## Minimum direct gap, ionisation energy and electron affinity of films with (11-20) faces that contain oxygen

Below are the calculated minimum direct gap, ionisation energy and electron affinity of 6 films with (11-20) faces that contain oxygen. The calculations used PBE+D3 as implemented in SIESTA. The crystal structures used here had been relaxed beforehand with PBE.

\begin{tabular}{lrrrrr}
\hline
crystal & crystal structure & film & minimum direct gap (eV) & ionisation energy (eV) & electron affinity (eV) \\
\hline
NaLaSeO(11-20) & R3m & 12.0 Å & 1.928 & 3.773 & 1.84 \\
MgZnO2(11-20) & P3m1 & 9.9 Å & 2.131 & 5.488 & 3.36 \\
InGaZnO4(11-20) & R3m & 5.0 Å & 1.185 & 5.805 & 4.67 \\
AlInCdO4(11-20) & R3m & 6.7 Å & 1.279 & 5.983 & 4.77 \\
AlInO3(11-20) & R3c & 10.4 Å & 1.724 & 6.554 & 4.83 \\
AlGaO3(11-20) & R3c & 7.4 Å & 2.115 & 7.006 & 4.89 \\
\hline
\end{tabular}

Sorted by electron affinity, the crystals fall in exactly the same order as when sorted by ionisation energy, without exception. The ionisation energy ranges from 3.773 eV for NaLaSeO(11-20) to 7.006 eV for AlGaO3(11-20). The 3 crystals that contain aluminium have a mean ionisation energy of 6.514 eV, compared with 5.022 eV for the others.